PET-OMat-S calculations in UPET gave the Young's modulus, volume per atom and longitudinal speed of sound listed here for 13 crystals of space group Pm.

```
crystal	Young's modulus (GPa)	volume per atom (Å³)	longitudinal speed of sound (km/s)
AlGa3In2N6	212.58	12.960	6.659
Co2Ni4PtIrSi8	198.09	12.838	5.956
NiPdIr2Ge4	156.15	15.604	4.481
Fe2Ni3Pd3	149.12	12.866	4.951
Zr2Ni4PdIrSi8	146.00	14.342	5.657
Fe9NiPdPt	116.58	12.505	4.565
AlIn2AsN4	107.70	14.581	5.428
Ge12SnC3	101.64	19.553	4.802
Ni3Pt5Si3Ge	90.04	14.239	4.075
GaIn3As2N2	83.62	20.720	4.461
MgMnCu4Si2S8	77.65	18.777	5.665
Mg3ZnTe2SeS	42.42	28.448	4.133
Cd5Te3SeS	37.62	32.871	3.278
```

The Young's modulus ranged from 37.62 GPa for Cd5Te3SeS to 212.58 GPa for AlGa3In2N6. A tendency showed between Young's modulus and volume per atom: as one rose, the other mostly fell. AlGa3In2N6 and Fe9NiPdPt did not fit the tendency. AlGa3In2N6 had the higher Young's modulus, 212.58 GPa against 116.58 GPa, and still the larger volume per atom, 12.960 Å³ against 12.505 Å³. Another exception was found for NiPdIr2Ge4 and Ni3Pt5Si3Ge. The Young's modulus of NiPdIr2Ge4 was higher (156.15 GPa against 90.04 GPa for Ni3Pt5Si3Ge), but its volume per atom of 15.604 Å³ was larger than the 14.239 Å³ of Ni3Pt5Si3Ge. Averaged over the 3 crystals that contain sulfur, the Young's modulus was 52.56 GPa. For the rest it was 136.15 GPa.